Listed are 8 crystals of space group Pm that contain sulfur and their band gaps. The calculations used PBE and were carried out in the unnamed code. The mean atomic mass comes from the formula alone, not from the calculations.

```
crystal	mean atomic mass (u)	band gap (eV)
Zr2BeS4	45.67	0.0
Al3S4I	42.01	1.2
MoS2	53.36	1.4
BaS	84.70	2.0
PbS	119.63	0.9
BeSn2S3	57.10	0.7
Sn4Se3S	92.98	0.9
MgPtS3	63.11	0.0
```

Sorted by band gap, the crystals show no orderly pattern in their mean atomic masses.